## Computed values of minimum direct gaps for crystals that contain barium

We start with 8 crystals that contain barium. Their minimum direct gaps were calculated with PBEsol in FLEUR MaX-R8.1, and the table shows the results. Keep in mind that a different method, PBE, was used to relax the crystal structures before these calculations were done. Unlike the other columns, the mean atomic mass needs no calculation of this kind, since it is fixed by the formula.

| crystal | structure | minimum direct gap (eV) | mean atomic mass (u) |
|---|---|---|---|
| BaHf2SnO6 | Pmm2 | 3.168 | 71 |
| Ba2BiSbO6 | Fm-3m | 2.669 | 70 |
| BaTiSnPbO6 | F-43m | 2.690 | 61 |
| Ba2ZnMoO6 | Fm-3m | 2.283 | 53 |
| BaTiO3 | Amm2 | 2.867 | 47 |
| BaHfAl2O6 | P4/mmm | 2.490 | 47 |
| BaSrTi2O6 | P4mm | 2.355 | 42 |
| BaCaTi2O6 | Fm-3m | 1.763 | 37 |

The minimum direct gap ranges from 1.763 eV for BaCaTi2O6 up to 3.168 eV for BaHf2SnO6. The mean atomic mass follows the minimum direct gap fairly well here. In most pairs of crystals, the one with the larger minimum direct gap also has the higher mean atomic mass. Not every pair follows this pattern. Compare BaTiO3 and Ba2BiSbO6: BaTiO3 has the larger minimum direct gap, 2.867 eV to 2.669 eV, and still its mean atomic mass, 47 u, is lower than the 70 u of Ba2BiSbO6. It should be kept in mind that these calculations cannot show whether each crystal can be made. Some exist only on paper.